We report the mean nearest-neighbour distance, electron affinity and ionisation energy of 16 single layers. All values were obtained from rSCAN calculations performed with VASP 6.6.1.

```
crystal        mean nearest-neighbour distance (Å)  electron affinity (eV)  ionisation energy (eV)
BN                                            1.44                   0.873                     6.1
Al3BN4                                        1.61                   2.172                     5.6
AlN                                           1.79                   2.216                     5.6
AlAs                                          2.34                   3.488                     5.5
CuCl                                          2.38                   3.869                     5.8
PtS2                                          2.39                   4.676                     6.7
WMoS4                                         2.40                   4.283                     6.1
WS2                                           2.41                   4.041                     6.0
GaSe                                          2.46                   3.701                     6.1
Mg2BrCl3                                      2.48                   2.684                     7.0
WSe2                                          2.53                   3.722                     5.4
MgBr2                                         2.61                   2.867                     7.2
Cd2AsI                                        2.68                   3.832                     4.4
Zr2Hf2Te3Se4S                                 2.68                   5.025                     5.3
SnSe2                                         2.72                   5.299                     6.4
WTe2                                          2.73                   3.788                     4.9
```

No consistent trend connects the mean nearest-neighbour distance with the ionisation energy in the present data. Of all entries, MgBr2 shows the highest ionisation energy, 7.2 eV, whereas the ionisation energy of Cd2AsI, 4.4 eV, is the lowest.